Below you will find defect formation energy and density of states near the Fermi level of 12 point defects in crystals that contain antimony. The numbers come from PBEsol calculations run in VASP 6.6.1.

```
crystal	crystal structure	defect	defect formation energy (eV)	DOS within 0.4 eV of the Fermi level (states/eV per atom)
Au5Sb	R32	N interstitial, cell of 25 atoms	2.9	0.320
Ga2SbAs	R3m	As vacancy, cell of 27 atoms	2.5	0.235
CrSb2	I4/mcm	Li interstitial, cell of 25 atoms	1.8	0.642
NaZnSb	P4/nmm	Zn-on-Na antisite, −1.5% biaxial strain in the (001) plane, cell of 24 atoms	1.8	0.192
In2SbP	R3m	Sb vacancy, cell of 27 atoms	1.4	0.144
Mg14AgSb	P-6m2	Mg interstitial, cell of 33 atoms	1.2	0.383
GaIn2Sb3	P3m1	Cu interstitial, cell of 25 atoms	1.2	0.115
CuAuSb	Pmm2	Sb vacancy (next to 6 Au and 3 Cu), cell of 23 atoms	1.1	0.326
SrCu2Sb2	P4/nmm	Sb vacancy (4-fold site), cell of 29 atoms	0.8	0.285
AlBSb2	R3m	B-on-Al antisite, cell of 28 atoms	0.8	0.075
CoRuSi2Sb2	R3m	Ru vacancy, cell of 23 atoms	0.6	0.449
CoSbS	Pmn2_1	S-on-Sb antisite, cell of 24 atoms	0.2	0.343
```

The N interstitial in Au5Sb comes out on top for defect formation energy with 2.9 eV, while the S-on-Sb antisite in CoSbS sits at the bottom with 0.2 eV. Knowing the density of states near the Fermi level of a crystal here tells you little about its defect formation energy. Look at the N interstitial in Au5Sb and the Sb vacancy in CuAuSb: with density of states near the Fermi level at 0.320 states/eV per atom and 0.326 states/eV per atom they are close, yet the defect formation energy is 2.9 eV for one and 1.1 eV for the other. All defects here are neutral. Energies refer to atoms exchanged with the pure elements.